# Survey of maximum shift of a host atom, defect formation energy, outward shift of the neighbours and maximum gap near the Fermi level across point defects in crystals that contain hafnium

The 10 point defects in crystals that contain hafnium considered here were each calculated with r2SCAN+rVV10, using the unnamed plane-wave code, and their maximum shift of a host atom, defect formation energy, outward shift of the neighbours and maximum gap near the Fermi level are collected in the table.

| crystal | crystal structure | defect | max. shift of a host atom (Å) | defect formation energy (eV) | mean outward shift of neighbours (Å) | max. gap near the Fermi level (eV) |
|---|---|---|---|---|---|---|
| ZrHfO4 | I4_1/a | Zr-on-Hf antisite, cell of 24 atoms | 0.01 | 0.1 | 0.01 | 4.789 |
| ZrHf3O8 | P-42m | Zr vacancy, cell of 47 atoms | 1.32 | 15.1 | 0.24 | 4.131 |
| CaHf2PbO6 | Imm2 | Ca-on-Pb antisite, cell of 40 atoms | 0.17 | -4.3 | -0.12 | 3.977 |
| ZrHfGe2O8 | I-4 | Ge vacancy (site 1 of 2), cell of 23 atoms | 0.13 | 11.4 | 0.12 | 3.147 |
| Ba2HfTiO6 | Fm-3m | Hf-on-Ti antisite, cell of 40 atoms | 0.06 | -0.9 | 0.06 | 3.007 |
| Zr2HfTiO8 | C222 | O vacancy (next to 1 Ti and 2 Zr), cell of 35 atoms | 0.10 | 6.3 | -0.02 | 2.707 |
| HfTi3O8 | Immm | Ti vacancy (site 1 of 2), cell of 35 atoms | 0.58 | 15.2 | 0.29 | 2.054 |
| HfTiPb2O6 | P4mm | O vacancy (next to 1 Hf), cell of 29 atoms | 0.49 | 5.7 | 0.24 | 1.273 |
| HfSn2SeS5 | P3m1 | Hf-on-Sn antisite (next to 6 S), cell of 36 atoms | 0.01 | -3.3 | -0.01 | 0.560 |
| HfPtSn2S8 | P3m1 | Sn-on-S antisite (site 7 of 8), cell of 36 atoms | 0.72 | 2.1 | 0.09 | 0.269 |

The Zr-on-Hf antisite in ZrHfO4 shows the largest maximum gap near the Fermi level in the set, 4.789 eV, while the smallest maximum gap near the Fermi level, 0.269 eV, is found for the Sn-on-S antisite in HfPtSn2S8. Within this set, the maximum gap near the Fermi level offers no reliable guide to the maximum shift of a host atom. The mean maximum gap near the Fermi level is 3.693 eV for the 4 entries that contain zirconium and 1.857 eV for all other entries. The defects considered carry no charge. Their energies are stated for atoms exchanged with the pure elements.